## Calculated layer spacing and mean nearest-neighbour distance of sheets that contain gallium

We calculated the layer spacing and mean nearest-neighbour distance of 13 sheets that contain gallium with SevenNet-0+D3(BJ), using SevenNet. The values are collected below.

```
crystal                     form  layer spacing (Å)  mean nearest-neighbour distance (Å)
Ga2BiSbTe6              2 layers            10.6934                               2.7393
GaInTeSe    parallel, Se over Te             8.8968                               2.6297
GaInTe2                 2 layers             8.5220                               2.6969
GaIn3TeSe3              2 layers             8.4280                               2.6132
Ga4TeSe3                2 layers             8.3258                               2.4746
GaInSe2     parallel, Se over In             8.2563                               2.5678
Ga3InSe2S2              2 layers             8.0903                               2.4072
GaSe                    2 layers             8.0602                               2.4605
Ga4SeS3                 3 layers             7.9023                               2.3604
GaInS2                  4 layers             7.7987                               2.4413
Ga5InTe6                2 layers             7.6515                               2.5798
GaTe                    2 layers             7.6015                               2.5504
AlGaO3                  2 layers             6.8477                               1.8388
```

Of all entries, Ga2BiSbTe6 reaches the largest layer spacing with 10.6934 Å, while AlGaO3 stays at 6.8477 Å, the smallest value listed. Sorting by layer spacing roughly sorts by mean nearest-neighbour distance too: a larger layer spacing mostly goes with a larger mean nearest-neighbour distance. Ga3InSe2S2 and Ga5InTe6 break the pattern. Ga3InSe2S2 has the larger layer spacing, 8.0903 Å to 7.6515 Å, but its mean nearest-neighbour distance is smaller, 2.4072 Å to 2.5798 Å.